Crystals of two elements: calculated volume per atom, Debye temperature and bulk modulus

We computed the volume per atom, Debye temperature and bulk modulus of 16 crystals of two elements with r2SCAN in VASP. The values are listed below. The mean atomic mass in the table is not a result of the calculations. It follows directly from the chemical formula.

| crystal | structure | volume per atom (Å³) | elastic Debye temperature (K) | bulk modulus (GPa) | mean atomic mass (u) |
|---|---|---|---|---|---|
| La3Pb | Cu3Au type | 32.833 | 169.5 | 42.5 | 155.98 |
| SnSb | rock salt | 28.843 | 227.0 | 57.4 | 120.23 |
| CaTl3 | Cu3Au type | 28.136 | 133.8 | 36.4 | 163.30 |
| LaP | rock salt | 27.901 | 335.5 | 76.5 | 84.94 |
| Mg2Pb | antifluorite | 26.476 | 261.2 | 40.8 | 85.27 |
| SrAl2 | cubic Laves | 23.446 | 402.3 | 51.7 | 47.19 |
| SrSi2 | P4_332 | 23.321 | 371.9 | 63.3 | 47.93 |
| SrSi2 | I4_1/amd | 22.792 | 390.9 | 57.7 | 47.93 |
| YS | rock salt | 21.063 | 387.7 | 100.5 | 60.48 |
| Al2Au | antifluorite | 18.045 | 309.8 | 119.2 | 83.64 |
| Si7C | Amm2 | 17.421 | 701.4 | 106.3 | 26.08 |
| ScAl3 | Cu3Au type | 17.050 | 643.0 | 94.3 | 31.48 |
| FeSe2 | Pnnm | 16.445 | 485.4 | 125.9 | 71.26 |
| PtSi2 | Pnnm | 15.987 | 394.1 | 162.2 | 83.75 |
| SnO2 | Pbcn | 11.924 | 527.8 | 199.9 | 50.24 |
| SiC | rock salt | 8.182 | 1260.9 | 262.9 | 20.05 |

Among the crystals in the table, SiC has the highest Debye temperature (1260.9 K) and CaTl3 has the lowest Debye temperature (133.8 K). In most cases, a higher mean atomic mass goes together with a lower Debye temperature.

A comparison of FeSe2 with SrSi2 (P4_332) runs against this tendency: FeSe2 has a higher mean atomic mass (71.26 u against 47.93 u), and yet its Debye temperature, 485.4 K, is higher than the 371.9 K of SrSi2 (P4_332). Averaged over the 5 crystals that contain silicon, the Debye temperature is 623.8 K. For the others, the mean is 353.0 K.